The table below lists the band gap and mean nearest-neighbour distance of 13 crystals that contain lithium. All values were calculated with AM05 using Quantum ESPRESSO 7.5.

\begin{tabular}{lrr}
\hline
crystal & band gap (eV) & mean nearest-neighbour distance (Å) \\
\hline
LiO (P6\_3/mmc) & 2.1 & 1.79 \\
LiOsO3 (R-3c) & 0.0 & 1.92 \\
LiMgOs2O6 (R32) & 0.0 & 1.94 \\
LiCoO2 (R-3m) & 1.1 & 1.95 \\
LiNbO3 (cubic perovskite) & 1.7 & 2.13 \\
KLiBi2O6 (R32) & 0.2 & 2.16 \\
Li8S3O (Pm-3m) & 3.0 & 2.25 \\
LiZnP (half-Heusler) & 1.2 & 2.46 \\
LiInSe (P4/mmm) & 0.0 & 2.65 \\
LiAg (CsCl type) & 0.0 & 2.70 \\
Cs2LiInCl6 (Fm-3m) & 2.9 & 2.77 \\
LiYRhSb (F-43m) & 0.8 & 2.84 \\
Li2InSn (Heusler) & 0.0 & 2.91 \\
\hline
\end{tabular}

The mean nearest-neighbour distance ranges from 1.79 Å for LiO to 2.91 Å for Li2InSn. No clear connection between the mean nearest-neighbour distance and the band gap can be seen among the crystals listed. LiNbO3 and KLiBi2O6 have nearly the same mean nearest-neighbour distance (2.13 Å and 2.16 Å), but clearly different band gaps: 1.7 eV and 0.2 eV.